## Shear modulus, lattice parameter c and maximum zone-centre phonon frequency without LO shift for a set of crystals of space group Pmmn that contain oxygen

The table below lists the shear modulus, lattice parameter c and maximum zone-centre phonon frequency without LO shift of 8 crystals of space group Pmmn that contain oxygen, as calculated with PBEsol in the unnamed code.

| crystal | shear modulus (GPa) | c (Å) | max. phonon at Γ, no LO shift (cm⁻¹) |
|---|---|---|---|
| Ag2SiO3 | 30 | 4.8738 | 1048.53 |
| V2O5 | 31 | 4.3703 | 1033.64 |
| RbV2O5 | 26 | 6.0728 | 1019.93 |
| KV2O5 | 29 | 5.6426 | 1017.98 |
| Ta2O5 | 59 | 3.8686 | 991.02 |
| Nb2O5 | 54 | 3.9526 | 963.98 |
| Ag2GeO3 | 26 | 4.8518 | 796.47 |
| Li2VAlO4 | 53 | 5.8995 | 701.06 |

The maximum zone-centre phonon frequency without LO shift and the shear modulus do not appear to be related in any clear way here. Along V2O5 1033.64 cm⁻¹, Nb2O5 963.98 cm⁻¹, Ta2O5 991.02 cm⁻¹, where only one element moves down its group, the maximum zone-centre phonon frequency without LO shift does not follow a single direction.